### Surface energy and mean nearest-neighbour distance, calculated for films with (0001) faces

The table lists the surface energy and mean nearest-neighbour distance of 7 films with (0001) faces, calculated with PET-OMAD-S in UPET.

| crystal | crystal structure | film | surface energy (J/m²) | mean nearest-neighbour distance (Å) |
|---|---|---|---|---|
| Mg(0001) | R-3m | 13.1 Å | 0.59 | 3.17 |
| Li5Sn2(0001) | R-3m | 6.6 Å | 0.67 | 2.72 |
| GaAs(0001) | R-3m | 13.3 Å | 0.94 | 2.46 |
| Ag(0001) | P6_3/mmc | 16.3 Å | 0.97 | 2.86 |
| AlP(0001) | R-3m | 19.7 Å | 1.20 | 2.33 |
| NbSi2(0001) | P6_222 | 10.9 Å | 2.13 | 2.55 |
| VSi2(0001) | P6_222 | 8.4 Å | 2.25 | 2.45 |

The mean nearest-neighbour distance of Mg(0001) is the largest in the table, at 3.17 Å, and that of AlP(0001) the smallest, at 2.33 Å. Where the mean nearest-neighbour distance is larger, the surface energy is mostly lower. Compare Ag(0001) with Li5Sn2(0001): the mean nearest-neighbour distance is 2.86 Å against 2.72 Å, so larger for Ag(0001), while the surface energy of Ag(0001) is higher, 0.97 J/m² against 0.67 J/m². A similar mean nearest-neighbour distance does not mean a similar surface energy. For GaAs(0001) and VSi2(0001) the mean nearest-neighbour distance is 2.46 Å and 2.45 Å, but the surface energy is 0.94 J/m² and 2.25 J/m².